# Values of effective electron mass and effective hole mass for crystals with the cubic perovskite structure

This table covers 6 crystals with the cubic perovskite structure. For each crystal it gives effective electron mass and effective hole mass, as calculated with SCAN in GPAW 26.7.0. Relaxation of the structures was done separately, with r2SCAN.

```
crystal  electron mass (mₑ)  hole mass (mₑ)
CsSnI3                0.087            0.04
CsGeI3                0.092            0.05
TlPbI3                0.162            0.13
RbPbI3                0.169            0.14
CsPbI3                0.171            0.14
YAlO3                 0.471            0.76
```

The effective electron mass is largest for YAlO3 (0.471 mₑ). It is smallest for CsSnI3 (0.087 mₑ). The effective electron mass and the effective hole mass tend to rise together in this table. One element moves down its group in CsGeI3 0.092 mₑ, CsSnI3 0.087 mₑ, CsPbI3 0.171 mₑ. The effective electron mass does not change monotonically.